## Band gap and ionisation energy of films that contain iodine

The table below gives the band gap and ionisation energy of 6 films that contain iodine. All values come from PBE calculations carried out in VASP 6.6.1.

```
crystal         crystal structure    film  band gap (eV)  ionisation energy (eV)
BaI2(001)                    Pnma  10.8 Å          4.109                   6.627
CuI(10-10)               wurtzite  11.1 Å          1.437                   4.701
Hg2As3I(001)                 C2/c   4.2 Å          1.251                   5.042
Cu3I2Br(100)                 Imm2   8.5 Å          1.500                   4.770
Na3I2Cl(11-20)              P-3m1   8.8 Å          3.386                   5.808
CsI3(001)                    Pnma   5.2 Å          2.095                   6.091
```

The ionisation energy spans a range from 4.701 eV for CuI(10-10) to 6.627 eV for BaI2(001). The ionisation energy and the band gap largely move together: where the ionisation energy is higher, the band gap is usually larger too. Compare Hg2As3I(001) with CuI(10-10). The ionisation energy of Hg2As3I(001) is higher (5.042 eV against 4.701 eV), while its band gap is smaller (1.251 eV against 1.437 eV).